## Crystals of space group R3m that contain tellurium: mean nearest-neighbour distance, minimum optical phonon frequency and density

The table lists the mean nearest-neighbour distance, minimum optical phonon frequency and density of 12 crystals of space group R3m that contain tellurium, calculated with LDA in CP2K. The mean atomic mass in the table is not a result of the calculations but follows directly from the chemical formula.

| crystal | mean nearest-neighbour distance (Å) | min. optical phonon at Γ (cm⁻¹) | mean atomic mass (u) | density (g/cm³) |
|---|---|---|---|---|
| CuBiTe2 | 2.671 | 15 | 131.93 | 7.02 |
| Hg2TeSe | 2.675 | 20 | 151.94 | 8.14 |
| InBiSb2Te6 | 3.008 | 23 | 133.29 | 7.07 |
| SnPbTeSe | 3.010 | 27 | 133.12 | 7.69 |
| Cd2TeSe | 2.660 | 30 | 107.85 | 5.88 |
| GaTlTeSe | 2.641 | 35 | 120.17 | 6.89 |
| GeBi2Te2S2 | 2.850 | 39 | 115.70 | 7.17 |
| GaSbTe3 | 2.885 | 43 | 114.86 | 6.72 |
| Bi2Te2S | 2.957 | 45 | 141.04 | 7.85 |
| Zn2TeSe | 2.469 | 47 | 84.33 | 5.70 |
| SbAsTeSe2 | 2.771 | 59 | 96.44 | 6.36 |
| MoTeS | 2.505 | 165 | 85.20 | 6.93 |

- The minimum optical phonon frequency ranges from 15 cm⁻¹ for CuBiTe2 to 165 cm⁻¹ for MoTeS.
- The mean atomic mass and the minimum optical phonon frequency broadly move in opposite directions: where the mean atomic mass is higher, the minimum optical phonon frequency is mostly lower.
- One counterexample is Bi2Te2S, whose mean atomic mass of 141.04 u is higher than that of Cd2TeSe (107.85 u), although its minimum optical phonon frequency, 45 cm⁻¹, is higher than the 30 cm⁻¹ of Cd2TeSe.